Calculated values: bulk modulus and birefringence of crystals of three elements

The table lists bulk modulus and birefringence for 13 crystals of three elements. All values were calculated with PBEsol in VASP.

| crystal | structure | bulk modulus (GPa) | birefringence, extraordinary less ordinary index |
|---|---|---|---|
| GaAl3N4 | P-4m2 | 198.55 | 0.00 |
| NbRhGe | half-Heusler | 192.56 | 0.00 |
| ScAlO3 | R3c | 189.50 | -0.06 |
| GeSnO3 | cubic perovskite | 169.24 | 0.00 |
| Hf3Si3N8 | R3 | 160.66 | -0.07 |
| HfPdSi | half-Heusler | 160.17 | 0.00 |
| Ta2PbO6 | P-31m | 104.11 | -0.16 |
| Mg3Ag2Se4 | P-43m | 50.50 | 0.00 |
| Ba4Se3O | Pm-3m | 43.64 | 0.00 |
| Ba4Te3S | Pm-3m | 34.47 | 0.00 |
| SrIF | P4/nmm | 19.60 | -0.10 |
| K2AgI3 | P-3m1 | 19.59 | -0.12 |
| RbICl2 | R-3m | 11.69 | 0.50 |

At 198.55 GPa, the bulk modulus of GaAl3N4 is the highest here. The bulk modulus of RbICl2, 11.69 GPa, is the lowest. Knowing the bulk modulus of a crystal here says little about its birefringence. The 3 crystals that contain iodine have a mean bulk modulus of 16.96 GPa. The rest average 130.34 GPa.